## Table of defect formation energy and density of states near the Fermi level for point defects in crystals that contain hafnium

Listed below are 16 point defects in crystals that contain hafnium and their defect formation energy and density of states near the Fermi level, each computed in GPAW with PBE.

| crystal | crystal structure | defect | defect formation energy (eV) | DOS within 0.4 eV of the Fermi level (states/eV per atom) |
|---|---|---|---|---|
| ZrHfH4 | C2/m | Zr vacancy, cell of 23 atoms | 2.470 | 0.23 |
| ZrHfW4 | F-43m | W vacancy, cell of 23 atoms | 4.094 | 0.73 |
| ZrHfC2 | R-3m | Hf interstitial, cell of 29 atoms | 10.226 | 0.24 |
| Hf2CdAg | P4mm | Ag-on-Hf antisite (next to 4 Ag and 8 Hf), −1.5% biaxial strain in the (001) plane, cell of 32 atoms | 0.819 | 0.51 |
| HfTiN2 | P4/mmm | Ti vacancy, cell of 31 atoms | 2.270 | 0.40 |
| Hf2Al3Cu | R-3m | Al-on-Cu antisite, cell of 24 atoms | -0.288 | 0.57 |
| ZrHfN2 | P-6m2 | N vacancy, cell of 35 atoms | 3.218 | 0.29 |
| HfWO5 | Pm | O vacancy (site 4 of 5), cell of 27 atoms | 4.320 | 0.17 |
| ZrHfCN | R3m | Hf interstitial, cell of 29 atoms | 11.366 | 0.28 |
| HfIrRu2O8 | Pmmm | O vacancy (next to 1 Hf and 2 Ru), cell of 23 atoms | 3.695 | 0.59 |
| Zr2Hf3C2N3 | Cm | Hf vacancy (site 3 of 3), cell of 29 atoms | 4.338 | 0.20 |
| Hf | fcc | Hf interstitial, cell of 28 atoms | 4.596 | 1.28 |
| HfBe5 | P6/mmm | Be-on-Hf antisite, cell of 54 atoms | 1.224 | 0.25 |
| HfMoC | P3m1 | Mo vacancy, cell of 26 atoms | 3.829 | 0.60 |
| Hf2AlW2C3 | P-3m1 | Al vacancy, cell of 47 atoms | 2.538 | 0.36 |
| HfN | rock salt | N vacancy, cell of 31 atoms | -0.404 | 0.33 |

Within this set, the defect formation energy cannot be inferred from the density of states near the Fermi level in any clear way. Of the crystals listed, the Hf interstitial in Hf has the highest density of states near the Fermi level, 1.28 states/eV per atom, and the O vacancy in HfWO5 has the lowest density of states near the Fermi level, 0.17 states/eV per atom. Only neutral defects are treated, and atoms added or removed are exchanged with the pure elements.